The table gives maximum shift of a host atom and defect formation energy for 15 point defects in crystals that contain strontium, calculated with MACE-MPA-0 in MACE.

| crystal | crystal structure | defect | max. shift of a host atom (Å) | defect formation energy (eV) |
|---|---|---|---|---|
| SrMg2N2 | P4mm | Li interstitial, cell of 31 atoms | 0.556 | 0.24 |
| SrCuP | P6_3/mmc | Cu vacancy, cell of 23 atoms | 0.085 | 0.50 |
| Sr2Au2AsP | P-6m2 | Au vacancy (next to 3 P), cell of 23 atoms | 0.102 | 0.58 |
| Ba2SrSi6 | P-1 | Si vacancy (site 1 of 3), cell of 35 atoms | 0.223 | 0.65 |
| SrZn2Sb2 | P-3m1 | H interstitial, cell of 31 atoms | 0.700 | 0.84 |
| Sr2Al2GaGe | Pmm2 | Al vacancy (next to 2 Ga and 1 Ge), cell of 23 atoms | 0.065 | 1.11 |
| SrAg2Si2 | I4/mmm | Si interstitial, cell of 26 atoms | 2.227 | 2.40 |
| SrTiNi2Sb2 | R3m | Sr vacancy, cell of 23 atoms | 0.049 | 2.77 |
| Sr2LaRuO6 | R-3 | O vacancy, cell of 29 atoms | 1.224 | 3.26 |
| SrSb2O6 | P-31m | O vacancy, cell of 26 atoms | 0.157 | 4.29 |
| BaSrNb2O6 | P4/mmm | O vacancy (site 2 of 3), cell of 29 atoms | 0.133 | 5.47 |
| Sr3AlO | Pm-3m | O vacancy, cell of 39 atoms | 0.112 | 6.23 |
| BaSrHf2O6 | P4/mmm | O vacancy (site 2 of 2), cell of 29 atoms | 0.167 | 6.51 |
| Sr2TiO4 | Immm | Sr vacancy, −0.75% biaxial strain in the (100) plane, cell of 34 atoms | 0.252 | 7.14 |
| Ba3Sr5Ti8O24 | P4/mmm | Sr vacancy (site 4 of 4), cell of 39 atoms | 0.087 | 7.79 |

Across these crystals, maximum shift of a host atom and defect formation energy appear unrelated. The largest maximum shift of a host atom is that of the Si interstitial in SrAg2Si2, at 2.227 Å, and the smallest is that of the Sr vacancy in SrTiNi2Sb2, at 0.049 Å.